**How crystals that contain oxygen compare in minimum direct gaps**

Calculations with G0W0@LDA in ABINIT supply the minimum direct gaps of 10 crystals that contain oxygen, which the following table sets side by side. A prior relaxation with PBE fixes the crystal structures used here. The mean atomic mass does not come from the calculations. It follows directly from the chemical formula.

```
crystal                    mean atomic mass (u)  minimum direct gap (eV)
BaPbO2 (P4/mmm)                            94.1                     1.34
SnPbO3 (cubic perovskite)                  74.8                     3.51
PbTiO3 (cubic perovskite)                  60.6                     2.82
HfGeO4 (Cmmm)                              52.5                     3.34
SnO2 (P4_2/mnm)                            50.2                     2.17
HfTiO4 (P-4m2)                             48.4                     3.99
GeSnO3 (Amm2)                              47.9                     3.64
GeO2 (P4_2/mnm)                            34.9                     3.08
MgZnO2 (P3m1)                              30.4                     3.66
SiO2 (P4_2/mnm)                            20.0                     7.62
```

The largest minimum direct gap belongs to SiO2 (7.62 eV) and the smallest to BaPbO2 (1.34 eV). The table shows an opposing tendency: a larger minimum direct gap usually goes with a lower mean atomic mass. The trend does not hold for SnPbO3 and SnO2. The minimum direct gap of SnPbO3 (3.51 eV) exceeds that of SnO2 (2.17 eV), while the mean atomic mass of SnPbO3 (74.8 u) is higher than the 50.2 u of SnO2. A further counterexample comes from HfTiO4 and GeO2. HfTiO4 carries the larger minimum direct gap (3.99 eV against 3.08 eV), and still its mean atomic mass comes out higher, at 48.4 u compared with 34.9 u for GeO2. In the series SiO2 7.62 eV, GeO2 3.08 eV, SnO2 2.17 eV, only one element changes, moving down a group of the periodic table, and the minimum direct gap falls at every step.